Gap between filled and empty levels, distance to the site's neighbours and change in volume per atom: results for palladium-doped crystals

Calculations with rVV10 in the unnamed code gave gap between filled and empty levels, distance to the site's neighbours and change in volume per atom for 8 palladium-doped crystals, as tabulated below.

<table>
<tr><th>crystal</th><th>crystal structure</th><th>defect</th><th>gap between filled and empty levels (eV)</th><th>mean distance to neighbours (Å)</th><th>change in volume (%)</th></tr>
<tr><td>NiO2</td><td>CdI2 type</td><td>Pd-doped, cell of 54 atoms</td><td>0.69</td><td>2.01</td><td>1.01</td></tr>
<tr><td>HfS2</td><td>CdI2 type</td><td>Pd-doped, cell of 27 atoms</td><td>0.61</td><td>2.49</td><td>−1.55</td></tr>
<tr><td>MoSe2</td><td>P6_3/mmc</td><td>Pd-doped, cell of 24 atoms</td><td>0.00</td><td>2.66</td><td>1.10</td></tr>
<tr><td>Sb2Te3</td><td>R-3m</td><td>Pd-doped, cell of 35 atoms</td><td>0.00</td><td>2.86</td><td>−2.34</td></tr>
<tr><td>SnS2</td><td>CdI2 type</td><td>Pd-doped, cell of 27 atoms</td><td>0.86</td><td>2.46</td><td>−1.64</td></tr>
<tr><td>Sb2S3</td><td>Pnma</td><td>Pd-doped, cell of 40 atoms</td><td>0.39</td><td>2.47</td><td>−0.76</td></tr>
<tr><td>GeSb2Te4</td><td>R3m</td><td>Pd-doped, cell of 28 atoms</td><td>0.00</td><td>2.89</td><td>−2.99</td></tr>
<tr><td>MoS2</td><td>P6_3/mmc</td><td>Pd-doped, cell of 54 atoms</td><td>0.05</td><td>2.50</td><td>0.82</td></tr>
</table>

- The 3 crystals that contain antimony have a mean gap between filled and empty levels of 0.13 eV. The others average 0.44 eV.
- Gap between filled and empty levels and distance to the site's neighbours tend to move in opposite directions: where gap between filled and empty levels is larger, distance to the site's neighbours is usually smaller.
- Compare Pd-doped HfS2 and Pd-doped Sb2S3: Pd-doped HfS2 has the larger gap between filled and empty levels (0.61 eV, 0.39 eV), yet its distance to the site's neighbours of 2.49 Å is larger than that of Pd-doped Sb2S3, 2.47 Å.